Results for crystals of space group Pm-3m: bulk modulus, mean nearest-neighbour distance, linear thermal expansion coefficient at 300 K and Young's modulus

Calculated values of bulk modulus, mean nearest-neighbour distance, linear thermal expansion coefficient at 300 K and Young's modulus follow for 14 crystals of space group Pm-3m. Method: PBEsol. Program: VASP 6.6.1.

```
crystal,bulk modulus (GPa),mean nearest-neighbour distance (Å),linear thermal expansion at 300 K (×10⁻⁶/K),Young's modulus (GPa)
CdPb3F8,84.2,2.4248,24.1,69
MgNi3C,192.8,2.0432,8.6,174
TiGa3N4,225.6,2.1267,11.6,293
Na4IBr3,20.3,3.0282,41.4,29
KNa3Cl4,23.5,2.9053,43.0,33
Sr3BiN,47.5,2.8044,13.5,93
BaSr3O4,88.5,2.6187,14.1,130
Mg4Se3S,68.3,2.6924,17.4,114
La3PbS4,80.0,2.9170,11.9,95
Sr3CaSe4,46.9,3.0660,15.0,75
BaCa3S4,56.0,2.9335,14.7,87
RbK3Br4,15.0,3.3200,40.0,20
Ca3CdF8,92.6,2.3473,18.1,102
Y4PS3,101.4,2.7473,10.2,149
```

The tendency is for the bulk modulus to be higher in crystals whose Young's modulus is higher. Sr3BiN goes against this. Its Young's modulus is higher than that of CdPb3F8 (93 GPa against 69 GPa), yet its bulk modulus is lower (47.5 GPa against 84.2 GPa). The Young's modulus ranges from 20 GPa for RbK3Br4 to 293 GPa for TiGa3N4.